Calculations with PET-MAD-S 1.6 in UPET give the formation energy, mean nearest-neighbour distance and transverse speed of sound of the 9 crystals that contain zinc shown in the table.

```
crystal     structure  formation energy (eV/atom)  mean nearest-neighbour distance (Å)  transverse speed of sound (km/s)
ZnGaCuSb2        Pmmm                      0.2206                                 2.68                               1.3
Zn6AsP3          R-3m                     -0.0893                                 2.45                               2.8
La4MgZn3        Im-3m                     -0.2394                                 3.29                               1.6
ZnCdSn6Te8     I4/mmm                     -0.2756                                 3.05                               1.8
ZnH8Br2N4        C2/m                     -0.3863                                 1.30                               2.1
CaZn2SbP         Pmmm                     -0.4898                                 2.60                               2.4
Zn3HgTeSe3         Cm                     -0.6256                                 2.51                               1.9
Zn3Be2Se4S      I-4m2                     -0.9133                                 2.32                               2.9
ZnS          wurtzite                     -1.0217                                 2.33                               2.8
```

A larger mean nearest-neighbour distance mostly goes with a lower transverse speed of sound in this table. The trend does not hold for every pair. Zn6AsP3 has the larger mean nearest-neighbour distance (2.45 Å against 1.30 Å), yet its transverse speed of sound is higher than that of ZnH8Br2N4 (2.8 km/s against 2.1 km/s). The calculations leave open whether each of these crystals can be made. Some exist only on paper.